### Calculated degree of spin polarisation near the Fermi level, density of states near the Fermi level and net spin moment per atom for crystals that contain oxygen

For 8 crystals that contain oxygen I have put together the degree of spin polarisation near the Fermi level, density of states near the Fermi level and net spin moment per atom below. None of these numbers are measured. They come from LDA calculations run in GPAW. The structures were not relaxed with the same method. That step had been done with PBE beforehand. Only the mean atomic mass is not a calculated value here. It is taken from the formula of each crystal.

```
crystal    structure  degree of spin polarisation (%)  DOS within 0.2 eV of the Fermi level (states/eV per atom)  mean atomic mass (u)  net moment per atom (μB)
CdCuGe2O6         R3                               97                                                      0.359                 41.72                     0.100
Fe2O3           R-3c                               94                                                      0.868                 31.94                     0.400
VO2         I4_1/amd                               92                                                      0.698                 27.65                     0.324
LaRuBi2O6         R3                               91                                                      0.525                 75.39                     0.099
VO2           rutile                               59                                                      0.646                 27.65                     0.292
NbRuO4          Cmmm                               38                                                      0.659                 43.00                     0.131
BaSrRu2O6       Imm2                                4                                                      0.691                 52.31                     0.286
Mn2O3           R-3c                                1                                                      0.752                 31.57                     1.377
```

There is a tendency for a larger net spin moment per atom to go with a higher density of states near the Fermi level. It is a tendency, not a strict rule. An example that does not fit is CdCuGe2O6, whose net spin moment per atom of 0.100 μB is larger than the 0.099 μB of LaRuBi2O6, while its density of states near the Fermi level, at 0.359 states/eV per atom, is lower than the 0.525 states/eV per atom of LaRuBi2O6. Mn2O3 has the largest net spin moment per atom in the table, at 1.377 μB. The smallest net spin moment per atom belongs to LaRuBi2O6, at 0.099 μB.